### Density and band gap across crystals of space group Cm

For 14 crystals of space group Cm we calculated the density and band gap with PBE in Quantum ESPRESSO 7.5, and the results are gathered in the table below.

```
crystal        density (g/cm³)  band gap (eV)
Cr2WMoN4                   9.9           0.00
Zr2TiPb3O9                 7.7           2.91
La4Lu2ScAlO12              6.8           3.54
Ti3Mo3C5                   6.7           0.00
Ti3Mo3Ge5                  6.5           0.00
AlIn5N6                    6.3           0.00
Zr2HfGeO8                  5.7           3.42
Mg3Hg3Se5S                 5.4           0.29
AlIn5As6                   5.1           0.00
Sn4Se5S3                   5.0           0.39
Sc2AlGaN4                  4.8           1.05
Al5Ga2As6P                 3.9           1.35
Al6SbN5                    3.7           0.00
CsK3Se6                    3.6           0.73
```

Knowing the band gap of a crystal here does not tell you much about its density, since the two are not related in any obvious way. Cr2WMoN4 shows the highest density in this set, 9.9 g/cm³, and CsK3Se6 the lowest, 3.6 g/cm³. Averaged over the 3 crystals that contain molybdenum, the density is 7.7 g/cm³, compared with 5.3 g/cm³ for the rest. As is common for PBE, the calculated band gaps are usually below the measured ones.